We calculate the electronic permittivity, bulk modulus, static permittivity and Poisson's ratio of 11 crystals that contain aluminium with PBEsol, using the unnamed plane-wave code, and collect the results in the table below.

```
crystal,structure,electronic relative permittivity,bulk modulus (GPa),static relative permittivity,Poisson's ratio
GaAlN2,P4/mmm,6.56,248.9,30.45,0.203
YAl4N5,C2/m,6.50,186.1,31.49,0.219
Al2Ga2SiO8,C2/m,3.42,183.7,10.11,0.288
YAlN2,P3m1,6.26,137.9,12.48,0.368
AlAgS2,P3m1,8.08,88.0,20.17,0.322
Al5InP6,P3m1,8.71,82.9,11.02,0.286
Al3Ga2InP6,Cm,9.44,82.2,11.68,0.269
Al3AsP2,Imm2,8.70,81.8,10.86,0.274
Al3AsP2,P-4m2,8.69,81.8,10.85,0.274
Al2AsP,P3m1,8.94,79.3,11.11,0.272
Al2Au2SeS3,C2,8.12,51.4,13.56,0.336
```

You can see a tendency for the bulk modulus to be lower where the electronic permittivity is higher. Al3Ga2InP6 and Al2Au2SeS3 go against the tendency. The electronic permittivity of Al3Ga2InP6 is higher (9.44, compared with 8.12), and still its bulk modulus is higher: 82.2 GPa compared with 51.4 GPa. The bulk modulus is highest for GaAlN2, at 248.9 GPa, and lowest for Al2Au2SeS3, at 51.4 GPa.